# Volume per atom, shear modulus and Poisson's ratio for elemental crystals

Listed: volume per atom, shear modulus and Poisson's ratio of 11 elemental crystals. All values were calculated with vdW-DF-cx in SIESTA 5.4.2.

| crystal | structure | volume per atom (Å³) | shear modulus (GPa) | Poisson's ratio |
|---|---|---|---|---|
| In | bcc | 26.814 | 3 | 0.4636 |
| Sn | Pm-3m | 28.891 | 16 | 0.3684 |
| Sn | P6_3/mmc | 35.908 | 21 | 0.2751 |
| Au | bcc | 17.511 | 23 | 0.4313 |
| Se | P3_121 | 24.255 | 24 | 0.2463 |
| Al | fcc | 16.404 | 32 | 0.3312 |
| Ti | fcc | 16.852 | 38 | 0.3541 |
| Au | fcc | 17.227 | 39 | 0.4039 |
| Ge | P4_32_12 | 21.430 | 49 | 0.1916 |
| Si | P6_3/mmc | 20.599 | 58 | 0.2336 |
| W | bcc | 15.886 | 160 | 0.2918 |

Shear modulus: maximum for W (160 GPa), minimum for In (3 GPa). As a rule, the volume per atom falls as the shear modulus rises in this table. Against the tendency, the volume per atom of Si is larger than that of Al (20.599 Å³ against 16.404 Å³), although Si has the higher shear modulus (58 GPa against 32 GPa).